### Computed defect formation energy, outward shift of the neighbours and maximum shift of a host atom for a set of point defects in crystals that contain silicon

Using UPET 0.3.1 with PET-OMat-S, I calculated the defect formation energy, outward shift of the neighbours and maximum shift of a host atom of 10 point defects in crystals that contain silicon, and these are the values.

\begin{tabular}{lrrrrr}
\hline
crystal & crystal structure & defect & defect formation energy (eV) & mean outward shift of neighbours (Å) & max. shift of a host atom (Å) \\
\hline
Si2PbC3 & P6\_3mc & Si-on-Pb antisite, cell of 36 atoms & -4.661 & -0.285 & 0.3 \\
Si3Ge2 & Cm & Ge vacancy (next to 4 Si), cell of 29 atoms & 3.578 & -0.270 & 0.4 \\
Si5Sn & P31m & Si-on-Sn antisite, cell of 36 atoms & 0.183 & -0.172 & 0.2 \\
SiGeSn2 & R3m & Ge-on-Sn antisite (next to 1 Ge and 3 Sn), cell of 28 atoms & -0.233 & -0.141 & 0.1 \\
Ta2NbSi6 & C222 & Ta vacancy, cell of 35 atoms & 3.817 & -0.081 & 0.2 \\
CoCu2SiS4 & I-42m & Si-on-Cu antisite, cell of 32 atoms & 1.449 & -0.068 & 0.1 \\
Pt4Si3Ge & Pmn2\_1 & Ge vacancy, cell of 31 atoms & 0.794 & -0.065 & 0.2 \\
Si2GeN4 & Cc & N vacancy (site 1 of 4), cell of 27 atoms & 3.613 & -0.034 & 0.2 \\
Si2Ge3 & R-3m & Ge-on-Si antisite (next to 4 Ge), cell of 30 atoms & 0.014 & 0.047 & 0.0 \\
ZrTi3Si4 & Pm & Zr-on-Ti antisite (site 2 of 3), cell of 32 atoms & -0.107 & 0.052 & 0.1 \\
\hline
\end{tabular}

As a tendency, the crystals whose maximum shift of a host atom is larger have a smaller outward shift of the neighbours. One exception is the N vacancy in Si2GeN4: its maximum shift of a host atom is larger than that of the Ge-on-Sn antisite in SiGeSn2 (0.2 Å against 0.1 Å), yet its outward shift of the neighbours is larger (-0.034 Å against -0.141 Å). Of all entries, the Zr-on-Ti antisite in ZrTi3Si4 shows the largest outward shift of the neighbours, at 0.052 Å, while the smallest outward shift of the neighbours belongs to the Si-on-Pb antisite in Si2PbC3, at -0.285 Å.